### Calculated density, effective hole mass, mean nearest-neighbour distance and effective electron mass across crystals of space group Cmc2_1

This table gives the density, effective hole mass, mean nearest-neighbour distance and effective electron mass of 7 crystals of space group Cmc2_1. Every value was computed with LDA using CP2K 2026.2.

| crystal | density (g/cm³) | hole mass (mₑ) | mean nearest-neighbour distance (Å) | electron mass (mₑ) |
|---|---|---|---|---|
| YAl2N3 | 4.26 | 1.2 | 1.93 | 0.570 |
| Na2GeO3 | 3.51 | 2.9 | 1.90 | 0.410 |
| Ge2N2O | 4.73 | 2.4 | 1.76 | 0.348 |
| MgZn2O3 | 4.84 | 0.7 | 1.96 | 0.226 |
| Mg3TeSe2 | 3.53 | 0.5 | 2.60 | 0.163 |
| GaInSeS2 | 4.84 | 0.7 | 2.35 | 0.144 |
| Ag2SiTe3 | 5.98 | 0.4 | 2.57 | 0.080 |

Among all entries, Ag2SiTe3 shows the highest density (5.98 g/cm³) and Na2GeO3 the lowest (3.51 g/cm³). Sorting by density shows a tendency: the higher the density, the smaller the effective electron mass, with some departures. Consider Ge2N2O and Mg3TeSe2. Although the density of Ge2N2O is higher (4.73 g/cm³ against 3.53 g/cm³), its effective electron mass is larger: 0.348 mₑ against 0.163 mₑ. Na2GeO3 and Mg3TeSe2 have nearly the same density (3.51 g/cm³ and 3.53 g/cm³) but clearly different effective electron mass: 0.410 mₑ against 0.163 mₑ.

Usually, LDA underestimates volumes slightly, so densities come out slightly high.